Computed values: Young's moduli of crystals that contain zinc

Below are the Young's moduli of 9 crystals that contain zinc. We calculated them with PET-OMat-S, using UPET 0.3.1. Unlike the other values, the mean atomic mass is simply worked out from the formula.

| crystal | structure | mean atomic mass (u) | Young's modulus (GPa) |
|---|---|---|---|
| HfZn | CsCl type | 121.9 | 112.3 |
| ZnPtSn8 | C222 | 121.0 | 40.3 |
| Zn4HgTe5 | I-4 | 110.0 | 49.9 |
| ZnCo2Te4 | spinel | 99.1 | 72.7 |
| ZnSn5Se5S | Pm | 90.5 | 23.6 |
| La2ZnP2Te | P-6m2 | 88.8 | 16.9 |
| ZnCd2HgS4 | Pm | 77.4 | 54.2 |
| Zn3Cu3P4 | P-43m | 51.1 | 71.9 |
| ZnGeN2 | P3m1 | 41.5 | 202.2 |

Sorting by Young's modulus does not sort by mean atomic mass. In this set they seem unrelated.